Table: maximum atomic spin moment and degree of spin polarisation near the Fermi level of crystals that contain cobalt

This entry records the maximum atomic spin moment and degree of spin polarisation near the Fermi level of 13 crystals that contain cobalt. The values came from HSE06 calculations run in the unnamed plane-wave code.

```json
[
  {"crystal": "Al4CoNi3", "structure": "P4/mmm", "max. spin moment of an atom (μB)": 1.5, "degree of spin polarisation (%)": 0.43},
  {"crystal": "Al2CoNi5", "structure": "I4/mmm", "max. spin moment of an atom (μB)": 2.0, "degree of spin polarisation (%)": 1.86},
  {"crystal": "CoW", "structure": "R-3m", "max. spin moment of an atom (μB)": 2.0, "degree of spin polarisation (%)": 11.67},
  {"crystal": "CoPt7", "structure": "Fm-3m", "max. spin moment of an atom (μB)": 2.5, "degree of spin polarisation (%)": 13.02},
  {"crystal": "MnCo5Pt2", "structure": "I4/mmm", "max. spin moment of an atom (μB)": 4.1, "degree of spin polarisation (%)": 29.60},
  {"crystal": "MnAlCo2", "structure": "Heusler", "max. spin moment of an atom (μB)": 3.9, "degree of spin polarisation (%)": 40.49},
  {"crystal": "ZrCo", "structure": "CsCl type", "max. spin moment of an atom (μB)": 1.8, "degree of spin polarisation (%)": 42.94},
  {"crystal": "TaCo5", "structure": "C2/m", "max. spin moment of an atom (μB)": 2.2, "degree of spin polarisation (%)": 47.22},
  {"crystal": "Fe2CoSi", "structure": "F-43m", "max. spin moment of an atom (μB)": 3.0, "degree of spin polarisation (%)": 58.07},
  {"crystal": "Fe7Co", "structure": "Fm-3m", "max. spin moment of an atom (μB)": 3.2, "degree of spin polarisation (%)": 63.50},
  {"crystal": "VCo", "structure": "CsCl type", "max. spin moment of an atom (μB)": 1.9, "degree of spin polarisation (%)": 65.23},
  {"crystal": "V2CoNi2Si4", "structure": "P3m1", "max. spin moment of an atom (μB)": 1.1, "degree of spin polarisation (%)": 66.29},
  {"crystal": "CoNiSe2", "structure": "R-3m", "max. spin moment of an atom (μB)": 0.9, "degree of spin polarisation (%)": 77.95}
]
```

Comparing the degree of spin polarisation near the Fermi level with the maximum atomic spin moment gave no clear pattern for this set. At the top of the range for maximum atomic spin moment stood MnCo5Pt2 with 4.1 μB, and at the bottom stood CoNiSe2 with 0.9 μB.